### Table of mean nearest-neighbour distance and density of states near the Fermi level for films that contain palladium

These are calculated values, not measured ones: mean nearest-neighbour distance and density of states near the Fermi level for 16 films that contain palladium, computed with PBEsol using the unnamed plane-wave code.

| crystal | crystal structure | film | mean nearest-neighbour distance (Å) | DOS within 0.2 eV of the Fermi level (states/eV per atom) |
|---|---|---|---|---|
| Co2PdPtSi4(010) | – | 12 Å, Pd at the surface | 2.286 | 0.29 |
| Cu4Pd(010) | I4/m | 3.7 Å | 2.473 | 0.35 |
| Co2PdSi6(10-10) | P-3m1 | 13.1 Å | 2.284 | 0.36 |
| AuPd2P(010) | – | 7 Å, Au at the surface | 2.317 | 0.38 |
| InNiPdSb(100) | – | 7 Å, In at the surface | 2.542 | 0.44 |
| GaNiPdAs(100) | Pmn2_1 | 3.5 Å | 2.291 | 0.45 |
| ZrPd7As2(100) | I4/mmm | 6.1 Å | 2.530 | 0.59 |
| Co2Pd4Si3(010) | Amm2 | 10.3 Å | 2.332 | 0.66 |
| Hf2Pd(100) | I4/mmm | 6.5 Å | 2.720 | 0.72 |
| Cu2Au3Pd5(110) | – | 10 Å, Cu at the surface | 2.669 | 0.82 |
| Ba2PdPtAs2(11-20) | – | 9 Å, Pt at the surface | 2.695 | 0.83 |
| Ba2NiPdAs2(11-20) | – | 9 Å, Ni at the surface | 2.610 | 0.95 |
| Hf10Ag2Pd3(100) | – | 8 Å, Ag at the surface | 2.832 | 1.00 |
| AlPd8(001) | – | 8 Å, Al at the surface | 2.633 | 1.18 |
| AlGaPd16(001) | – | 8 Å, Ga at the surface | 2.655 | 1.23 |
| CoNiPd2(110) | – | 8 Å, Co at the surface | 2.520 | 1.62 |

- There is a tendency for the density of states near the Fermi level to be higher where the mean nearest-neighbour distance is larger.
- An exception to this is Hf2Pd(100) compared with CoNiPd2(110). Its mean nearest-neighbour distance is larger (2.720 Å against 2.520 Å), and still its density of states near the Fermi level (0.72 states/eV per atom) is lower than that of CoNiPd2(110) (1.62 states/eV per atom).
- Of all entries, CoNiPd2(110) has the highest density of states near the Fermi level (1.62 states/eV per atom), while the density of states near the Fermi level of Co2PdPtSi4(010) is lowest (0.29 states/eV per atom).